For 9 films with (010) faces, the minimum direct gap, mean nearest-neighbour distance, ionisation energy and surface energy were calculated with PBE, using the unnamed plane-wave code, and are collected in the following table.

\begin{tabular}{lrrrrrr}
\hline
crystal & crystal structure & film & minimum direct gap (eV) & mean nearest-neighbour distance (Å) & ionisation energy (eV) & surface energy (J/m²) \\
\hline
LaInCu2O4(010) & C2/m & 5.5 Å & 1.0 & 1.92 & 3.9 & 0.6 \\
GaInAsP(010) & Cm & 10.3 Å & 1.1 & 2.46 & 5.1 & 0.4 \\
Al2Ga2InAs2P3(010) & Cm & 8.0 Å & 1.5 & 2.40 & 5.3 & 0.7 \\
Zn4Te2SeS(010) & Cm & 6.3 Å & 1.9 & 2.43 & 5.5 & 0.3 \\
BiSeCl(010) & Pnma & 6.2 Å & 1.5 & 2.67 & 5.8 & 0.3 \\
SnSiO4(010) & Cmmm & 9.8 Å & 1.3 & 1.86 & 7.0 & 1.1 \\
TiZnO3(010) & Pna2\_1 & 7.6 Å & 2.9 & 1.87 & 7.1 & 0.9 \\
YTaO4(010) & P2/c & 11.1 Å & 4.3 & 1.97 & 7.5 & 0.6 \\
TiO2(010) & Pbca & 13.9 Å & 2.3 & 1.88 & 7.7 & 0.8 \\
\hline
\end{tabular}

- The ionisation energy and the minimum direct gap broadly rise together: the crystals with a higher ionisation energy mostly have a larger minimum direct gap.
- An exception is seen with SnSiO4(010) and Zn4Te2SeS(010): SnSiO4(010) has the higher ionisation energy (7.0 eV against 5.5 eV), yet its minimum direct gap (1.3 eV) is smaller than that of Zn4Te2SeS(010) (1.9 eV).
- Similar values of ionisation energy, 7.0 eV for SnSiO4(010) and 7.1 eV for TiZnO3(010), go here with clearly different minimum direct gaps: 1.3 eV and 2.9 eV.
- For the 3 crystals that contain indium, the mean minimum direct gap is 1.2 eV. For the remaining ones, it is 2.4 eV.
- The minimum direct gap is largest for YTaO4(010) (4.3 eV) and smallest for LaInCu2O4(010) (1.0 eV).